## Calculated Young's modulus, c-axis phonon-limited resistivity at 300 K and lattice parameter a for crystals of space group P-6m2 that contain phosphorus

Below are 6 crystals of space group P-6m2 that contain phosphorus with their Young's modulus, c-axis phonon-limited resistivity at 300 K and lattice parameter a. Each value was calculated in the unnamed plane-wave code with PBEsol.

```
crystal  Young's modulus (GPa)  c-axis phonon-limited resistivity at 300 K (μΩ cm)  a (Å)
Mo2AsP                  324.33                                                  10  3.252
Mo2SiP                  329.19                                                  15  3.160
Mo2SbP                  265.16                                                  16  3.307
Nb2P3                   212.68                                                  49  3.313
W2P3                    251.26                                                  62  3.278
Ta2P3                   219.50                                                  65  3.327
```

Sorting by Young's modulus roughly reverses the order by c-axis phonon-limited resistivity at 300 K. Crystals with a higher Young's modulus mostly have a lower c-axis phonon-limited resistivity at 300 K. Compare Mo2SiP and Mo2AsP. Mo2SiP has the higher Young's modulus, 329.19 GPa against 324.33 GPa. But its c-axis phonon-limited resistivity at 300 K is higher, 15 μΩ cm against 10 μΩ cm. The highest c-axis phonon-limited resistivity at 300 K belongs to Ta2P3 (65 μΩ cm). The lowest c-axis phonon-limited resistivity at 300 K belongs to Mo2AsP (10 μΩ cm).